The following table gathers 9 point defects in crystals that contain rubidium. For each of them, the maximum shift of a host atom, outward shift of the neighbours and defect formation energy were obtained by calculation with PBEsol in Quantum ESPRESSO.

| crystal | crystal structure | defect | max. shift of a host atom (Å) | mean outward shift of neighbours (Å) | defect formation energy (eV) |
|---|---|---|---|---|---|
| RbNbO3 | Amm2 | O vacancy (next to 1 Nb), cell of 29 atoms | 0.39 | 0.4 | 5.066 |
| RbTiPBr2 | P-6m2 | Br-on-P antisite, cell of 35 atoms | 0.22 | 0.2 | -1.736 |
| RbCdF3 | cubic perovskite | Cd vacancy, cell of 39 atoms | 0.25 | 0.1 | 6.484 |
| RbAu | CsCl type | Au vacancy, cell of 31 atoms | 0.09 | 0.1 | -0.405 |
| CsRb3H4 | Pm-3m | Cs-on-Rb antisite, cell of 32 atoms | 0.08 | 0.1 | -0.030 |
| Rb2Zr3OF12 | R-3m | Rb vacancy (site 3 of 3), cell of 35 atoms | 0.52 | 0.1 | 6.831 |
| RbIn6Au4 | P-6m2 | Au-on-In antisite (4-fold site), cell of 33 atoms | 0.11 | 0.0 | 0.417 |
| CsRbKCrF6 | F-43m | Cs-on-Rb antisite, cell of 40 atoms | 0.04 | 0.0 | -0.161 |
| RbNaH2O2 | Pm | O vacancy (6-fold site), cell of 35 atoms | 1.09 | -1.1 | 3.640 |

On the whole, the defect formation energy is higher where the maximum shift of a host atom is larger. This is a tendency, not a strict law. The tendency does not hold for the Br-on-P antisite in RbTiPBr2 and the Cs-on-Rb antisite in CsRb3H4. Here the crystal with the larger maximum shift of a host atom, the Br-on-P antisite in RbTiPBr2 (0.22 Å against 0.08 Å), has the lower defect formation energy: -1.736 eV against -0.030 eV. The same kind of exception appears when the O vacancy in RbNaH2O2 is set beside the Cd vacancy in RbCdF3. Here the O vacancy in RbNaH2O2 has the larger maximum shift of a host atom (1.09 Å, compared with 0.25 Å), and yet its defect formation energy is lower (3.640 eV, compared with 6.484 eV). The 3 crystals that contain oxygen have a mean maximum shift of a host atom of 0.67 Å, the others one of 0.13 Å. Here the defects carry no charge, and atoms added or removed are exchanged with the pure elements.